**Volume per atom and band gap computed for crystals that contain zinc**

This file covers 14 crystals that contain zinc. Their volume per atom and band gap are results of calculations with PBEsol in SIESTA 5.4.2, not measured values.

| crystal | structure | volume per atom (Å³) | band gap (eV) |
|---|---|---|---|
| ZnCd3HgTe4Se | C222 | 31.32 | 0.475 |
| MnZnTe2 | R3m | 29.69 | 0.178 |
| Zn2SeS | I-42d | 20.68 | 1.845 |
| ZnGeP2 | I-42d | 20.17 | 1.138 |
| Zn4As3 | R-3m | 17.53 | 0.000 |
| MgZn | Fd-3m | 16.63 | 0.000 |
| HfZnF6 | Fm-3m | 16.18 | 6.661 |
| ZnCdF4 | Cmmm | 13.50 | 3.139 |
| MnZn | CsCl type | 12.58 | 0.000 |
| MgZn3O4 | Cmc2_1 | 11.93 | 1.425 |
| ZnNiCu2 | P4/mmm | 11.35 | 0.000 |
| Zn2SiO4 | I-42d | 11.22 | 2.857 |
| Zn3O4 | Fd-3m | 10.57 | 0.000 |
| Ca2ZnH6 | I4/mmm | 9.75 | 0.456 |

Of the crystals listed, ZnCd3HgTe4Se has the largest volume per atom (31.32 Å³) and Ca2ZnH6 the smallest (9.75 Å³). The volume per atom does not follow the band gap in any evident way within this set.